### Calculated elastic constant C33, formation energy and elastic constant C12 of crystals that contain copper

This table holds 11 crystals that contain copper. Each row gives the elastic constant C33, formation energy and elastic constant C12, calculated with PET-MAD-S 1.6 in UPET.

| crystal | structure | C33 (GPa) | formation energy (eV/atom) | C12 (GPa) |
|---|---|---|---|---|
| NbCu6Mo | P-6m2 | 308 | 0.25 | 211.5 |
| Cu5Mo | P6_322 | 293 | 0.29 | 149.1 |
| Al4CuIr | I422 | 228 | −0.46 | 137.5 |
| AlCu2Pt | P-3m1 | 273 | −0.15 | 111.1 |
| Cu3AuPd2Sn6 | R3 | 151 | −0.18 | 89.9 |
| CuAu2Sn3 | P6_3/mcm | 149 | −0.06 | 82.6 |
| CuPdSnSb | P3m1 | 148 | −0.23 | 77.0 |
| Ti2AlCu | I4/mmm | 176 | −0.27 | 65.7 |
| Be2GaCuS4 | I-42m | 133 | −0.98 | 65.4 |
| BaCu2AsP | I4mm | 69 | −0.64 | 28.0 |
| Cs2CuBiBr6 | P4/mmm | 40 | −1.31 | 13.2 |

The formation energy of Cu5Mo is 0.29 eV/atom. This is the highest value here. The lowest value belongs to Cs2CuBiBr6, at −1.31 eV/atom. The formation energy and the elastic constant C12 tend to rise together. A higher formation energy usually goes with a higher elastic constant C12. An exception is CuAu2Sn3 against Al4CuIr: CuAu2Sn3 has the higher formation energy of the two (−0.06 eV/atom against −0.46 eV/atom), yet its elastic constant C12 of 82.6 GPa is lower than that of Al4CuIr (137.5 GPa).